# Table of Fermi velocity and density of states near the Fermi level for crystals of two elements

For 21 crystals of two elements, the Fermi velocity and density of states near the Fermi level given below were calculated with LDA (VWN) using FLEUR. The crystal structures were relaxed beforehand with PBE. The mean atomic mass is determined by the formula and is independent of the calculations.

| crystal | structure | mean Fermi velocity (×10⁵ m/s) | DOS within 0.2 eV of the Fermi level (states/eV per atom) | mean atomic mass (u) |
|---|---|---|---|---|
| MgAg | CsCl type | 12.645 | 0.287 | 66 |
| NiSi2 | fluorite | 6.956 | 0.303 | 38 |
| LiBi | P4/mmm | 12.510 | 0.338 | 108 |
| ZrN | NiAs type | 5.609 | 0.350 | 53 |
| NbC | rock salt | 7.993 | 0.372 | 52 |
| WN | NiAs type | 8.007 | 0.403 | 99 |
| TiN | rock salt | 7.050 | 0.422 | 31 |
| InTe | rock salt | 9.431 | 0.496 | 121 |
| MnPd | P4/mmm | 5.537 | 0.530 | 81 |
| RhBi | NiAs type | 6.198 | 0.680 | 156 |
| TlSe | zinc blende | 4.235 | 0.681 | 142 |
| MnNi | CsCl type | 3.483 | 0.800 | 57 |
| YSi | rock salt | 5.325 | 0.895 | 58 |
| Co2Pd | CdI2 type | 3.599 | 0.920 | 75 |
| RuMo | P4/mmm | 5.903 | 1.084 | 99 |
| FeCo3 | Cu3Au type | 3.023 | 1.204 | 58 |
| TiMo | Cmmm | 4.436 | 1.209 | 72 |
| CoMo3 | P4/mmm | 3.240 | 1.278 | 87 |
| Pt2Os | Immm | 3.479 | 1.361 | 193 |
| NiPt | CsCl type | 3.074 | 1.761 | 127 |
| ScHf | Cmmm | 2.518 | 2.032 | 112 |

On the whole, the density of states near the Fermi level falls as the Fermi velocity rises, though the trend admits exceptions. Take InTe and NiSi2. The Fermi velocity of InTe is higher, 9.431 ×10⁵ m/s against 6.956 ×10⁵ m/s, but its density of states near the Fermi level, 0.496 states/eV per atom, is higher than that of NiSi2, 0.303 states/eV per atom.